Computed density, effective electron mass and formation energy of crystals that contain silicon

For 13 crystals that contain silicon, the density, effective electron mass and formation energy given here were obtained from calculations with r2SCAN, performed in VASP.

```
crystal              density (g/cm³)  electron mass (mₑ)  formation energy (eV/atom)
YNbSiGeO8 (I-4m2)              4.947                 2.6                       −2.89
ZrHf5Si2O16 (I-4m2)            8.669                 2.4                       −3.65
GaCuSiO4 (C2/m)                5.249                 1.2                       −1.88
La2Si2O7 (C2/m)                4.587                 0.7                       −3.48
Zr2HfSiO8 (Pmmm)               6.176                 0.6                       −3.38
Si3CN4 (Pm)                    2.984                 0.5                       −0.52
Tl3SiF7 (P4/mbm)               7.121                 0.5                       −2.68
Mg2Si2GeO8 (C2/m)              3.743                 0.4                       −2.71
HfIn4Si2GeO14 (Cm)             5.758                 0.4                       −2.42
Si3Sn3N8 (P-6)                 4.989                 0.3                       −0.47
Si8Ge3Sn (C2)                  3.567                 0.3                        0.06
Cd2SiSnP4 (I-4)                4.414                 0.1                       −0.22
Sr3SiO (Imma)                  3.966                 0.1                       −1.50
```

Of all the entries, Si8Ge3Sn shows the highest formation energy (0.06 eV/atom), while ZrHf5Si2O16 shows the lowest formation energy (−3.65 eV/atom). As a rule, though with some deviations, the crystals whose formation energy is higher are those whose effective electron mass is smaller.

GaCuSiO4 and Mg2Si2GeO8 do not follow the tendency. The formation energy is −1.88 eV/atom for GaCuSiO4 and −2.71 eV/atom for Mg2Si2GeO8, so higher for GaCuSiO4, while the effective electron mass of GaCuSiO4 (1.2 mₑ) is larger than that of Mg2Si2GeO8 (0.4 mₑ). In the comparison of YNbSiGeO8 with La2Si2O7, the expected relation is again not observed: YNbSiGeO8 shows the higher formation energy (−2.89 eV/atom versus −3.48 eV/atom), and yet its effective electron mass of 2.6 mₑ is larger than the value of 0.7 mₑ for La2Si2O7. On average, the formation energy is −0.21 eV/atom for the 3 crystals that contain tin and −2.51 eV/atom for the others.